For 12 crystals of three elements, the formation energy and elastic constant C13 were calculated with PET-OMat-S using UPET, and the results are given below. No calculation is required for the mean atomic mass, which is fixed by the formula.

| crystal | structure | formation energy (eV/atom) | C13 (GPa) | mean atomic mass (u) |
|---|---|---|---|---|
| MgSnSe3 | R-3 | -0.633 | 33 | 76 |
| ZrCdBi2 | R-3m | -0.052 | 9 | 155 |
| CaMg4Sc | P-6m2 | -0.020 | 20 | 30 |
| Hf2W3N5 | P-6m2 | -0.734 | 196 | 98 |
| Ti3NbN4 | I4/mmm | -1.564 | 140 | 37 |
| TiMoSi2 | P-6m2 | -0.374 | 120 | 50 |
| Zr4CN3 | I4/mmm | -1.627 | 111 | 52 |
| Zr3Sn3N8 | R3 | -0.573 | 86 | 53 |
| CoCuSn2 | P-6m2 | -0.017 | 72 | 90 |
| Ag3BiS3 | R3c | -0.149 | 20 | 90 |
| Zr2Hf3N5 | I4/mmm | -1.811 | 119 | 79 |
| Cd4HgSe5 | R3m | -0.537 | 29 | 105 |

Crystals with a higher formation energy tend to have a lower elastic constant C13. An exception to this tendency is Hf2W3N5: its formation energy is higher than that of Zr2Hf3N5 (-0.734 eV/atom against -1.811 eV/atom), yet its elastic constant C13 is higher (196 GPa against 119 GPa). The average elastic constant C13 differs between the 5 crystals that contain nitrogen (130 GPa) and the rest of the table (43 GPa). The highest elastic constant C13 in the table is found for Hf2W3N5 (196 GPa), the lowest for ZrCdBi2 (9 GPa).